### Distance to the site's neighbours, maximum gap near the Fermi level and change in volume per atom across point defects in crystals that contain oxygen

Take 6 point defects in crystals that contain oxygen. Their distance to the site's neighbours, maximum gap near the Fermi level and change in volume per atom were worked out with LDA in the unnamed plane-wave code, and that is what the table shows.

| crystal | crystal structure | defect | mean distance to neighbours (Å) | max. gap near the Fermi level (eV) | change in volume (%) |
|---|---|---|---|---|---|
| Na3ClO | Pm-3m | Te-doped, cell of 40 atoms | 3.13 | 2.0 | 2.0 |
| ZrO2 | P4_2/nmc | F-doped, cell of 24 atoms | 2.40 | 3.9 | 0.3 |
| WO3 | P4/ncc | 12.5% In | 2.04 | 0.6 | 7.4 |
| Zn5CdO6 | P3m1 | 20% Mg | 1.95 | 0.5 | 0.2 |
| TaNb2VO10 | Amm2 | 25% Ti | 1.87 | 1.4 | 0.8 |
| KCoO2 | P4/nmm | Mn-doped, cell of 32 atoms | 1.71 | 0.2 | 0.3 |

If you run down the column, Te-doped Na3ClO has the largest distance to the site's neighbours at 3.13 Å, and Mn-doped KCoO2 has the smallest at 1.71 Å. The distance to the site's neighbours and the maximum gap near the Fermi level go the same way on the whole, in that the larger the one, the larger the other, as a rule rather than without fail. An exception is Te-doped Na3ClO: its distance to the site's neighbours is larger than that of F-doped ZrO2 (3.13 Å against 2.40 Å), yet its maximum gap near the Fermi level is smaller (2.0 eV against 3.9 eV).